Here we have 12 crystals that contain antimony, and the table gives their densities of states near the Fermi level as we calculate them with PBEsol in GPAW 26.7.0. The geometry comes from another method: we relax each crystal structure with PBE before computing anything else. Unlike the other columns, the mean atomic mass follows from the formula rather than from the calculations.

| crystal | structure | mean atomic mass (u) | DOS within 0.2 eV of the Fermi level (states/eV per atom) |
|---|---|---|---|
| MgZn2SbP | P4mm | 61.56 | 0.30 |
| AlInSbN | R3m | 69.39 | 0.25 |
| Ni5CuSb2 | Amm2 | 75.07 | 0.82 |
| GaBSb2 | R3m | 81.01 | 0.06 |
| In2SbP | R3m | 95.59 | 0.06 |
| BaNiCuSb2 | I-4m2 | 100.62 | 0.43 |
| Ag3Sb | Cu3Au type | 111.34 | 0.29 |
| BaCaCd4Sb4 | P2/m | 111.41 | 0.03 |
| InPd2Sb | Pmma | 112.36 | 0.46 |
| BaSrCd4Sb4 | P2/m | 116.16 | 0.04 |
| SrHfSb6 | Cm | 124.58 | 0.48 |
| AlIn3Bi2Sb2 | Fmm2 | 129.12 | 0.30 |

If we scan the density of states near the Fermi level column, Ni5CuSb2 comes out on top and BaCaCd4Sb4 ends up at the bottom. In this table, mean atomic mass and density of states near the Fermi level don't track each other in any clear way. For BaCaCd4Sb4 we find a mean atomic mass of 111.41 u and a density of states near the Fermi level of 0.03 states/eV per atom. For InPd2Sb the mean atomic mass is about the same, 112.36 u, but the density of states near the Fermi level is clearly different, 0.46 states/eV per atom.

These results leave open whether every crystal in the list can be made, and some of them exist only on paper.